**Crystals of space group C2/m: band gaps**

The following table contains calculated band gaps for 15 crystals of space group C2/m. The calculations used SCAN as implemented in GPAW 26.7.0. The crystal structures were relaxed beforehand with PBEsol, a different method from the one used for these values. The mean atomic mass given in the table derives from the formula alone.

\begin{tabular}{lrr}
\hline
crystal & mean atomic mass (u) & band gap (eV) \\
\hline
NbGaO4 & 38 & 4.140 \\
Ti2SiGe & 49 & 0.000 \\
Zr3Ti2O10 & 35 & 2.799 \\
Zr3Hf2O10 & 53 & 4.037 \\
Zn13Cr & 64 & 0.000 \\
Y2Si2O7 & 31 & 5.452 \\
NbAlO4 & 31 & 4.099 \\
Ti2FeS4 & 40 & 0.000 \\
LiCuO2 & 26 & 0.828 \\
GeSn3O8 & 46 & 1.554 \\
CoCuAu2 & 129 & 0.000 \\
SrScGa8 & 69 & 0.000 \\
NbInO4 & 45 & 4.061 \\
Ge3Sn4 & 99 & 0.000 \\
GeSnTe2 & 112 & 0.000 \\
\hline
\end{tabular}

For NbAlO4 4.099 eV, NbGaO4 4.140 eV, NbInO4 4.061 eV, which differ only in one element taken from successive periods of the same group, the band gap varies without a steady trend. Where the band gap is larger, the mean atomic mass is mostly lower. NbGaO4 departs from this tendency: its band gap is larger than that of LiCuO2 (4.140 eV against 0.828 eV), yet its mean atomic mass is higher (38 u against 26 u). In addition, Zr3Hf2O10 has a larger band gap than Ti2FeS4 (4.037 eV and 0.000 eV, respectively) but a higher mean atomic mass (53 u and 40 u, respectively), which constitutes a further exception. The 8 crystals in the table that contain oxygen differ in mean band gap from the others: 3.371 eV compared with 0.000 eV.